Calculations with VASP 6.6.1 at the PBEsol level have now been completed for 14 point defects in crystals that contain magnesium, and the table gives their outward shift of the neighbours and maximum atomic spin moment.

| crystal | crystal structure | defect | mean outward shift of neighbours (Å) | max. spin moment of an atom (μB) |
|---|---|---|---|---|
| MgS | P6_3mc | Mg vacancy (site 1 of 2), cell of 31 atoms | 0.2 | 0.353 |
| MgSnO3 | R-3 | Mg-on-Sn antisite, cell of 40 atoms | 0.0 | 0.194 |
| Mg2Zn3O5 | Cm | Zn vacancy (site 2 of 3), cell of 29 atoms | 0.2 | 0.257 |
| MgO | wurtzite | Mg vacancy, cell of 47 atoms | 0.2 | 0.344 |
| Mg5ZnO6 | P31m | Mg vacancy (site 2 of 2), cell of 35 atoms | 0.3 | 0.294 |
| MgCdF4 | P4/mmm | Mg vacancy, cell of 23 atoms | 0.3 | 0.117 |
| Mg2ZnCuO4 | P-6m2 | O vacancy (next to 3 Cu and 2 Mg), cell of 31 atoms | 0.1 | 0.388 |
| MgNi4O5 | R-3m | Mg-on-Ni antisite (site 2 of 2), cell of 40 atoms | 0.0 | 1.523 |
| MgZnO2 | Pm | Mg vacancy (site 3 of 3), cell of 23 atoms | 0.2 | 0.376 |
| RbMgBO3 | P6_3/mmc | Mg vacancy, cell of 35 atoms | 0.5 | 0.112 |
| Mg2Al3InO8 | R-3m | Al vacancy, cell of 27 atoms | 0.2 | 0.462 |
| Mg5CdO6 | C2/m | Mg vacancy (site 1 of 3), cell of 23 atoms | 0.1 | 0.303 |
| MgSnN2 | R3m | Mg-on-Sn antisite, cell of 28 atoms | 0.0 | 0.562 |
| MgTi2CdO6 | R3 | Ti-on-Mg antisite, cell of 40 atoms | -0.1 | 0.700 |

The largest maximum atomic spin moment in the table belongs to the Mg-on-Ni antisite in MgNi4O5, at 1.523 μB, and the smallest to the Mg vacancy in RbMgBO3, at 0.112 μB. As a rule, a larger maximum atomic spin moment goes along with a smaller outward shift of the neighbours in this table. Against this trend, the Mg vacancy in MgZnO2 has a larger maximum atomic spin moment than the Mg-on-Sn antisite in MgSnO3 (0.376 μB and 0.194 μB), but its outward shift of the neighbours of 0.2 Å is larger than the 0.0 Å of the Mg-on-Sn antisite in MgSnO3. In the comparison of the Al vacancy in Mg2Al3InO8 with the Mg vacancy in Mg5CdO6, we found a further exception. Here the Al vacancy in Mg2Al3InO8 has the larger maximum atomic spin moment (0.462 μB versus 0.303 μB for the Mg vacancy in Mg5CdO6), and still its outward shift of the neighbours is larger (0.2 Å versus 0.1 Å).